### Computed values: formation energy, mean nearest-neighbour distance, maximum zone-centre phonon frequency without LO shift and minimum optical phonon frequency of crystals that contain nitrogen

Here are 9 crystals that contain nitrogen. For each one the table gives the formation energy, mean nearest-neighbour distance, maximum zone-centre phonon frequency without LO shift and minimum optical phonon frequency. These are calculated values, from MACE-MPA-0 runs in MACE 0.3.16.

```
crystal	structure	formation energy (eV/atom)	mean nearest-neighbour distance (Å)	max. phonon at Γ, no LO shift (cm⁻¹)	min. optical phonon at Γ (cm⁻¹)
Ca2AuN	Heusler	-0.27	2.96	214.0	-57
ZrHfTi2N4	Pmm2	-1.69	2.18	599.2	125
MoN	P6_3/mmc	-0.40	2.16	621.6	105
ZnMoN2	P6_3/mmc	-0.15	2.16	582.6	-42
Ta5W5N12	P321	-0.74	2.08	510.1	48
TiCrMoN3	P3m1	-0.82	2.08	472.4	46
VW2N3	Immm	-0.35	2.07	617.1	-133
HfCr2N3	I4/mmm	-0.91	2.01	433.9	83
SiGePbN4	Pm	0.00	1.84	790.5	39
```

Of all the crystals here, ZrHfTi2N4 has the highest minimum optical phonon frequency: 125 cm⁻¹. At the other end sits VW2N3, with -133 cm⁻¹. On the whole, a crystal with a higher minimum optical phonon frequency has a lower formation energy. This is a tendency, not a law. Compare SiGePbN4 and VW2N3. SiGePbN4 has the higher minimum optical phonon frequency, 39 cm⁻¹ against -133 cm⁻¹. But its formation energy, 0.00 eV/atom, is higher than the -0.35 eV/atom of VW2N3. In this table, a negative frequency stands for an imaginary one. An imaginary frequency means the structure is not stable in this form.